## Results on mean nearest-neighbour distance, Fermi velocity and formation energy for crystals of space group P4/mmm

The following table gives calculated values for 11 crystals of space group P4/mmm. The mean nearest-neighbour distance, Fermi velocity and formation energy were computed with r2SCAN, and all runs were performed with VASP.

| crystal | mean nearest-neighbour distance (Å) | mean Fermi velocity (×10⁵ m/s) | formation energy (eV/atom) |
|---|---|---|---|
| PtWMo2 | 2.782 | 6.28 | -0.04 |
| ScNbC2 | 2.251 | 5.07 | -0.76 |
| TaRh | 2.786 | 6.34 | -0.49 |
| Al2Cu | 2.491 | 10.88 | -0.04 |
| TaRu | 2.744 | 5.11 | -0.34 |
| Al2Rh | 2.536 | 7.67 | -0.76 |
| InAg2Au | 2.900 | 12.36 | -0.11 |
| MoSiN2 | 2.136 | 5.95 | 0.20 |
| ZnPtTeSe | 2.728 | 10.96 | -0.28 |
| MnNi | 2.529 | 4.91 | -0.22 |
| ZrTaC2 | 2.279 | 7.95 | -0.90 |

Within this set of crystals, the formation energy gives no reliable indication of the mean nearest-neighbour distance. The formation energy ranges from -0.90 eV/atom for ZrTaC2 to 0.20 eV/atom for MoSiN2.